# Volumes per atom across crystals of space group R3m

Here are the volumes per atom of 10 crystals of space group R3m, as obtained from PET-OMAD-S calculations with UPET 0.3.1. The mean atomic mass is not a calculated result. It follows directly from the chemical formula.

| crystal | volume per atom (Å³) | mean atomic mass (u) |
|---|---|---|
| SiSn9 | 33.16 | 110 |
| CdSnBiP | 30.63 | 118 |
| Ga4CdBi4S | 30.27 | 126 |
| Pb5Te2Se2S | 29.77 | 148 |
| CuAsSe2 | 23.27 | 74 |
| Zn4TeSeS2 | 22.06 | 67 |
| Si4Ge | 20.49 | 37 |
| InBAsP | 17.91 | 58 |
| HfWSiC | 13.98 | 101 |
| InGaZnO4 | 11.70 | 45 |

There is a tendency for the volume per atom to be larger where the mean atomic mass is higher. Pb5Te2Se2S has a higher mean atomic mass than SiSn9 (148 u vs. 110 u), yet the volume per atom of Pb5Te2Se2S is smaller: 29.77 Å³ vs. 33.16 Å³. The trend also fails for HfWSiC and Zn4TeSeS2. For HfWSiC the mean atomic mass is 101 u, against 67 u for Zn4TeSeS2, so its mean atomic mass is higher. Its volume per atom, however, is smaller: 13.98 Å³ compared with 22.06 Å³. SiSn9 has the largest volume per atom in the table at 33.16 Å³, and InGaZnO4 the smallest volume per atom at 11.70 Å³.